This section collects the lattice parameter b, density and lattice parameter a of 17 crystals of space group Immm that contain nitrogen. Every value was obtained from PBEsol calculations carried out in SIESTA 5.4.2.

| crystal | b (Å) | density (g/cm³) | a (Å) |
|---|---|---|---|
| Hf3CN2 | 4.53 | 13.58 | 3.2160 |
| ZrHf4N5 | 4.52 | 12.61 | 3.1910 |
| TaNb2N3 | 4.39 | 10.66 | 3.1051 |
| InBi2N3 | 5.05 | 10.26 | 3.4883 |
| Zr2HfN3 | 4.54 | 9.51 | 3.2115 |
| Zr2Ti2NbN5 | 4.42 | 6.86 | 3.1068 |
| Zr2TiN3 | 4.47 | 6.78 | 3.1529 |
| Y2InN3 | 4.84 | 6.68 | 3.4127 |
| ZrV4N5 | 4.22 | 6.52 | 2.9693 |
| Cr3CN2 | 4.03 | 6.48 | 2.8836 |
| Sc3In2N5 | 4.58 | 6.07 | 3.2302 |
| ZrTi4N5 | 4.31 | 5.90 | 3.0317 |
| Al2InN3 | 4.34 | 5.87 | 3.0093 |
| Sc2InN3 | 4.55 | 5.81 | 3.2274 |
| Ti3CN2 | 4.24 | 5.32 | 2.9999 |
| YSc2N3 | 4.63 | 4.97 | 3.2524 |
| Sc2AlN3 | 4.41 | 4.25 | 3.0671 |

Neither a rising nor a falling tendency of the lattice parameter a with the density can be made out in these data. The two ends of the range in density are marked by Hf3CN2, with 13.58 g/cm³, and by Sc2AlN3, with 4.25 g/cm³.